### Calculated density of states near the Fermi level, shear modulus, longitudinal speed of sound and Debye temperature of crystals with the rock-salt structure

I calculated density of states near the Fermi level, shear modulus, longitudinal speed of sound and Debye temperature for 10 crystals with the rock-salt structure with r2SCAN, using GPAW 26.7.0. The results are collected in the table below.

<table>
<tr><th>crystal</th><th>DOS within 0.2 eV of the Fermi level (states/eV per atom)</th><th>shear modulus (GPa)</th><th>longitudinal speed of sound (km/s)</th><th>elastic Debye temperature (K)</th></tr>
<tr><td>GeC</td><td>0.39</td><td>126</td><td>7.20</td><td>651</td></tr>
<tr><td>ScS</td><td>0.52</td><td>59</td><td>7.15</td><td>514</td></tr>
<tr><td>InC</td><td>0.51</td><td>64</td><td>5.43</td><td>401</td></tr>
<tr><td>YS</td><td>0.44</td><td>50</td><td>5.92</td><td>389</td></tr>
<tr><td>TaSi</td><td>0.54</td><td>80</td><td>5.18</td><td>361</td></tr>
<tr><td>SiGe</td><td>0.42</td><td>35</td><td>5.40</td><td>347</td></tr>
<tr><td>YSb</td><td>0.11</td><td>40</td><td>4.48</td><td>279</td></tr>
<tr><td>LaSe</td><td>0.59</td><td>34</td><td>4.33</td><td>252</td></tr>
<tr><td>LaBi</td><td>0.08</td><td>30</td><td>3.42</td><td>194</td></tr>
<tr><td>SnBi</td><td>0.51</td><td>26</td><td>3.16</td><td>183</td></tr>
</table>

In this table, knowing the shear modulus of a crystal tells me little about its density of states near the Fermi level.